# The Debye temperature, longitudinal speed of sound, minimum direct gap and Young's modulus of crystals of space group I-4

Here we have 14 crystals of space group I-4. For each one the table gives the Debye temperature, longitudinal speed of sound, minimum direct gap and Young's modulus. These are calculated values, from r2SCAN runs in VASP 6.6.1.

```
crystal,elastic Debye temperature (K),longitudinal speed of sound (km/s),minimum direct gap (eV),Young's modulus (GPa)
AlGa4As5,358.6,5.242,1.3,116
In4SeC2S,309.4,4.844,0.8,100
MgHgGe2As4,265.1,4.275,0.3,78
AlNO4,506.7,6.058,7.3,78
GaInCu2Se4,256.3,4.223,0.3,71
CdCuAgSiSe4,222.3,4.016,0.7,54
Al2CuAuSe4,205.6,4.034,1.1,48
AlGaAg2Te4,191.2,3.564,1.1,48
AlAsO4,330.5,4.088,5.3,43
BeTeO4,293.3,3.568,3.7,43
In2CdS4,217.7,3.552,2.0,42
In2CdSe4,184.0,3.095,1.4,40
AlSbO4,244.6,3.304,3.9,30
GeSnS4,206.6,3.225,2.6,29
```

The Young's modulus and the longitudinal speed of sound tend to rise together in this table. A crystal with a higher Young's modulus will most often have a higher longitudinal speed of sound. A few may break the pattern. Not every pair follows the trend. For CdCuAgSiSe4 the Young's modulus is 54 GPa and the longitudinal speed of sound is 4.016 km/s. For AlAsO4 they are 43 GPa and 4.088 km/s. So CdCuAgSiSe4 has the higher Young's modulus, but its longitudinal speed of sound is lower.